Using VASP with r2SCANh, we calculated the minimum direct gaps for 13 crystals that contain magnesium. The table shows what came out. The calculations start from structures that had already been relaxed with r2SCAN. We list the mean atomic mass for reference. It is worked out from the formula, not from the calculations.

```
crystal     structure  minimum direct gap (eV)  mean atomic mass (u)
MgZn3O4         P-4m2                     2.59                    36
MgHgO2           R-3m                     3.53                    64
MgHg3Se4           Pm                     0.65                   118
Mg2ZnCdSe4         Cm                     2.59                    68
MgCdTe2         P-4m2                     2.49                    98
MgCo2O4          Pmmn                     2.90                    29
MgCdSe2         P-4m2                     2.59                    74
Mg3As2          P-3m1                     2.11                    45
NaMgP          P4/nmm                     2.80                    26
Mg3Bi2          P-3m1                     0.74                    98
Mg2ZnCdO4        R-3m                     3.26                    36
MgHg3S4            Pm                     1.17                    94
Mg2ZnCdS4          Cm                     3.28                    44
```

- The minimum direct gap spans from 0.65 eV for MgHg3Se4 to 3.53 eV for MgHgO2.
- As a rule of thumb for this table, the mean atomic mass is lower in crystals whose minimum direct gap is larger.
- The tendency does not hold everywhere. Compare MgHgO2 and NaMgP: the minimum direct gap is 3.53 eV for MgHgO2 and 2.80 eV for NaMgP, while the mean atomic mass is 64 u for MgHgO2 and 26 u for NaMgP, so the mean atomic mass of MgHgO2 is higher.
- Among the crystals that contain oxygen, 4 in all, the mean minimum direct gap is 3.07 eV, while the remaining crystals average 2.05 eV.